The change in volume per atom, distance to the site's neighbours and density of states near the Fermi level below were calculated for 15 point defects in crystals that contain germanium with LDA, using CP2K.

```
crystal     crystal structure                                             defect  change in volume (%)  mean distance to neighbours (Å)  DOS within 0.4 eV of the Fermi level (states/eV per atom)
ZrTi3Si3Ge                 Pm  16.7% Sb, +2.4% biaxial strain in the (001) plane                 2.196                             2.75                                                       0.51
Ti4Si7Ge                   C2                                           14.3% Ga                 1.869                             2.68                                                       0.43
ZrGeSeS3                 P3m1                                            16.7% P                −2.124                             2.60                                                       0.28
Si4GeSn3                  R3m                                             25% Al                 2.003                             2.64                                                       0.19
Ge4SnC                   P3m1                         Sb-doped, cell of 24 atoms                 1.181                             2.56                                                       0.18
Ge2Sn3                   R-3m                         As-doped, cell of 30 atoms                 0.638                             2.64                                                       0.18
Si3Ge2C                  P3m1                         Sb-doped, cell of 24 atoms                 2.536                             2.48                                                       0.16
Si3Ge2Sn                 P3m1                         Sb-doped, cell of 24 atoms                −0.102                             2.58                                                       0.16
SiGePbC                  P3m1                                           11.1% Sb                 1.992                             2.51                                                       0.15
Si3Ge3Sn2                 R3m                                           16.7% Ga                −0.093                             2.55                                                       0.12
Si2GeC                   P3m1                                            12.5% B                 1.220                             2.02                                                       0.12
SiGe3Sn2                 P3m1                                           5.56% In                −0.054                             2.55                                                       0.10
Si4Ge5Sn                  R3m                         Al-doped, cell of 40 atoms                 0.444                             2.41                                                       0.09
SiGe2Sn                   R3m                                            6.25% C                −3.599                             2.17                                                       0.08
Ge                    diamond                         Si-doped, cell of 32 atoms                −0.375                             2.38                                                       0.03
```

A higher density of states near the Fermi level tends to go with a larger distance to the site's neighbours. Sb-doped Si3Ge2C and Si3Ge3Sn2 with 16.7% Ga break the pattern. The density of states near the Fermi level of Sb-doped Si3Ge2C is higher (0.16 states/eV per atom against 0.12 states/eV per atom), but its distance to the site's neighbours is smaller (2.48 Å against 2.55 Å).